On the elastic constant C13, maximum zone-centre phonon frequency without LO shift, elastic constant C12 and transverse speed of sound of crystals of space group I-42m

This section turns to 7 crystals of space group I-42m, whose elastic constant C13, maximum zone-centre phonon frequency without LO shift, elastic constant C12 and transverse speed of sound were computed with PET-OMAD-S as implemented in UPET and are listed in the table that follows.

| crystal | C13 (GPa) | max. phonon at Γ, no LO shift (cm⁻¹) | C12 (GPa) | transverse speed of sound (km/s) |
|---|---|---|---|---|
| In4SbAsP2 | 41.65 | 296.86 | 44.0 | 2.203 |
| MgAg2SnSe4 | 43.90 | 274.56 | 45.0 | 1.639 |
| Ga4SbAsP2 | 47.82 | 330.81 | 48.9 | 2.823 |
| Al4SbAsP2 | 52.47 | 395.09 | 54.2 | 3.311 |
| ZnAg2SnS4 | 57.24 | 329.41 | 54.6 | 1.996 |
| Ga3InP4 | 57.51 | 370.40 | 58.2 | 2.981 |
| Al4AsP3 | 60.48 | 426.29 | 60.3 | 3.873 |

There is a general tendency for the transverse speed of sound to increase along with the maximum zone-centre phonon frequency without LO shift: a higher maximum zone-centre phonon frequency without LO shift usually goes together with a higher transverse speed of sound. An exception can be seen in ZnAg2SnS4 compared with In4SbAsP2, since ZnAg2SnS4 has a higher maximum zone-centre phonon frequency without LO shift (329.41 cm⁻¹ as opposed to 296.86 cm⁻¹) but a lower transverse speed of sound (1.996 km/s as opposed to 2.203 km/s). Within this set, Al4AsP3 has the highest maximum zone-centre phonon frequency without LO shift, at 426.29 cm⁻¹, whereas MgAg2SnSe4 has the lowest maximum zone-centre phonon frequency without LO shift, at 274.56 cm⁻¹.